The defect formation energy, outward shift of the neighbours and maximum shift of a host atom below were calculated for 17 point defects in crystals that contain hafnium with PET-OMat-S+D3(BJ), using UPET.

```json
[
  {"crystal": "ZrHf3Se8", "crystal structure": "P-3m1", "defect": "Se vacancy (site 2 of 4), cell of 35 atoms", "defect formation energy (eV)": 3.415, "mean outward shift of neighbours (Å)": 0.27, "max. shift of a host atom (Å)": 0.293},
  {"crystal": "Hf3Se5S", "crystal structure": "P3m1", "defect": "S-on-Se antisite (site 3 of 5), cell of 36 atoms", "defect formation energy (eV)": -0.539, "mean outward shift of neighbours (Å)": -0.03, "max. shift of a host atom (Å)": 0.031},
  {"crystal": "Hf2Se3S", "crystal structure": "P-3m1", "defect": "Se-on-S antisite, cell of 36 atoms", "defect formation energy (eV)": 0.540, "mean outward shift of neighbours (Å)": 0.05, "max. shift of a host atom (Å)": 0.050},
  {"crystal": "Hf3N4", "crystal structure": "Fd-3m", "defect": "N vacancy, cell of 27 atoms", "defect formation energy (eV)": 4.249, "mean outward shift of neighbours (Å)": 0.00, "max. shift of a host atom (Å)": 0.102},
  {"crystal": "HfTi3O8", "crystal structure": "C222", "defect": "Ti vacancy (site 1 of 2), cell of 35 atoms", "defect formation energy (eV)": 15.233, "mean outward shift of neighbours (Å)": 0.19, "max. shift of a host atom (Å)": 0.500},
  {"crystal": "HfSnSe3S", "crystal structure": "P3m1", "defect": "Hf vacancy, cell of 23 atoms", "defect formation energy (eV)": 6.994, "mean outward shift of neighbours (Å)": -0.06, "max. shift of a host atom (Å)": 0.079},
  {"crystal": "ZrHf3SeS7", "crystal structure": "Cm", "defect": "Hf vacancy (site 3 of 3), cell of 23 atoms", "defect formation energy (eV)": 7.062, "mean outward shift of neighbours (Å)": 0.02, "max. shift of a host atom (Å)": 0.919},
  {"crystal": "ZrHfO4", "crystal structure": "P2_1/m", "defect": "Hf vacancy, cell of 23 atoms", "defect formation energy (eV)": 14.229, "mean outward shift of neighbours (Å)": 0.10, "max. shift of a host atom (Å)": 1.809},
  {"crystal": "Zr2HfSe3S3", "crystal structure": "P3m1", "defect": "Zr vacancy (site 1 of 2), cell of 35 atoms", "defect formation energy (eV)": 6.490, "mean outward shift of neighbours (Å)": 0.17, "max. shift of a host atom (Å)": 1.010},
  {"crystal": "ZrHfSe3S", "crystal structure": "P3m1", "defect": "S vacancy, +0.75% biaxial strain in the (0001) plane, cell of 23 atoms", "defect formation energy (eV)": 3.895, "mean outward shift of neighbours (Å)": 0.09, "max. shift of a host atom (Å)": 0.086},
  {"crystal": "Hf3Se2S4", "crystal structure": "P3m1", "defect": "Se vacancy (site 1 of 2), cell of 35 atoms", "defect formation energy (eV)": 3.421, "mean outward shift of neighbours (Å)": 0.05, "max. shift of a host atom (Å)": 0.049},
  {"crystal": "Rb2Hf2O5", "crystal structure": "P4/mmm", "defect": "Rb vacancy (20-fold site), cell of 35 atoms", "defect formation energy (eV)": 2.669, "mean outward shift of neighbours (Å)": 0.00, "max. shift of a host atom (Å)": 0.088},
  {"crystal": "Hf3SeS5", "crystal structure": "P31m", "defect": "Hf vacancy, cell of 26 atoms", "defect formation energy (eV)": 7.831, "mean outward shift of neighbours (Å)": 0.07, "max. shift of a host atom (Å)": 0.623},
  {"crystal": "HfSiC2", "crystal structure": "R3m", "defect": "Si-on-Hf antisite, cell of 28 atoms", "defect formation energy (eV)": -0.128, "mean outward shift of neighbours (Å)": -0.19, "max. shift of a host atom (Å)": 0.231},
  {"crystal": "ThCa2HfBr12", "crystal structure": "Pmm2", "defect": "Br vacancy (site 1 of 8), cell of 31 atoms", "defect formation energy (eV)": 2.321, "mean outward shift of neighbours (Å)": 0.25, "max. shift of a host atom (Å)": 0.256},
  {"crystal": "HfSnSe4", "crystal structure": "P-3m1", "defect": "Hf-on-Sn antisite, cell of 24 atoms", "defect formation energy (eV)": -2.426, "mean outward shift of neighbours (Å)": -0.03, "max. shift of a host atom (Å)": 0.037},
  {"crystal": "ZrHfSnSe6", "crystal structure": "P3m1", "defect": "Sn vacancy, cell of 35 atoms", "defect formation energy (eV)": 4.587, "mean outward shift of neighbours (Å)": -0.07, "max. shift of a host atom (Å)": 0.082}
]
```

By and large, the crystals with the higher defect formation energy are also those with the larger maximum shift of a host atom. Compare the Hf vacancy in HfSnSe3S with the Se vacancy in ZrHf3Se8. With 6.994 eV, the Hf vacancy in HfSnSe3S has the higher defect formation energy (against 3.415 eV), yet its maximum shift of a host atom of 0.079 Å is smaller than the 0.293 Å of the Se vacancy in ZrHf3Se8. All defects are neutral, with energies referring to atoms exchanged with the pure elements.